This section turns to 11 crystals of space group P-4m2, whose longitudinal speed of sound, density and Poisson's ratio were computed with PET-OMat-S as implemented in UPET and are listed in the table that follows. The column of mean atomic masses stands apart from the rest, as these values follow from the formula rather than from the calculations.

| crystal | longitudinal speed of sound (km/s) | mean atomic mass (u) | density (g/cm³) | Poisson's ratio |
|---|---|---|---|---|
| Si2GeSn | 5.293 | 62 | 4.13 | 0.2312 |
| Al2CO | 9.757 | 20 | 3.01 | 0.2222 |
| FeCoN2 | 7.205 | 36 | 6.23 | 0.4119 |
| TiV3W8 | 4.755 | 139 | 13.64 | 0.3448 |
| CdSnAs2 | 3.568 | 95 | 5.35 | 0.3143 |
| SiSn3 | 3.907 | 96 | 4.95 | 0.2412 |
| LiAgPbN2 | 3.485 | 70 | 7.42 | 0.3967 |
| InAuP2 | 3.618 | 93 | 6.68 | 0.3605 |
| MnFeNi3Ir3 | 4.666 | 108 | 14.28 | 0.2244 |
| LaGdPt2Bi2 | 3.398 | 184 | 11.27 | 0.3078 |
| ZrHf2WO8 | 5.759 | 63 | 9.49 | 0.2793 |

The highest longitudinal speed of sound in the table is found for Al2CO, namely 9.757 km/s, and the lowest for LaGdPt2Bi2, namely 3.398 km/s. As a rough tendency, rather than a strict rule, the mean atomic mass is lower for those crystals whose longitudinal speed of sound is higher. The comparison between TiV3W8 and LiAgPbN2 does not fit this picture. The longitudinal speed of sound of TiV3W8 is 4.755 km/s, higher than the 3.485 km/s of LiAgPbN2, but the mean atomic mass of TiV3W8 is higher, at 139 u compared with 70 u.